# Computed change in volume per atom and distance to the site's neighbours of point defects in crystals that contain tantalum

The table lists change in volume per atom and distance to the site's neighbours for 12 point defects in crystals that contain tantalum. All values were calculated with PBE+D3(BJ) in the unnamed code.

| crystal | crystal structure | defect | change in volume (%) | mean distance to neighbours (Å) |
|---|---|---|---|---|
| TaMo3S8 | P-6m2 | 12.5% N | -4.258 | 2.035 |
| TaWSe2S2 | P3m1 | As-doped, cell of 24 atoms | -0.574 | 2.559 |
| Ta2WMoS8 | Cm | P-doped, cell of 24 atoms | -0.553 | 2.450 |
| TaNb3Se4S4 | P3m1 | 8.33% N | -0.541 | 2.040 |
| TaSnSe2S2 | Pm | P-doped, cell of 24 atoms | -0.403 | 2.565 |
| TaMoSeS3 | P3m1 | P-doped, cell of 24 atoms | -0.261 | 2.456 |
| TaWSe3S | P3m1 | Cl-doped, cell of 24 atoms | 0.389 | 2.566 |
| TaMoSe4 | P-6m2 | I-doped, cell of 24 atoms | 0.455 | 2.737 |
| TaS2 | P6_3/mmc | 25% Cl | 0.720 | 2.525 |
| HfTaTeSe3 | Pm | 12.5% Y | 1.225 | 2.777 |
| TaNbW2S8 | Cm | Sc-doped, cell of 24 atoms | 2.723 | 2.517 |
| Ta2NiS5 | Cmcm | 25% La | 5.335 | 2.975 |

The change in volume per atom and the distance to the site's neighbours tend to rise together in this table. The tendency fails for Sc-doped TaNbW2S8 and Cl-doped TaWSe3S. The change in volume per atom is 2.723 % for Sc-doped TaNbW2S8 and 0.389 % for Cl-doped TaWSe3S. The distance to the site's neighbours is 2.517 Å for Sc-doped TaNbW2S8 and 2.566 Å for Cl-doped TaWSe3S, so that of Sc-doped TaNbW2S8 is smaller. Of the crystals in the table, Ta2NiS5 with 25% La has the largest change in volume per atom, at 5.335 %. The smallest change in volume per atom belongs to TaMo3S8 with 12.5% N, at -4.258 %.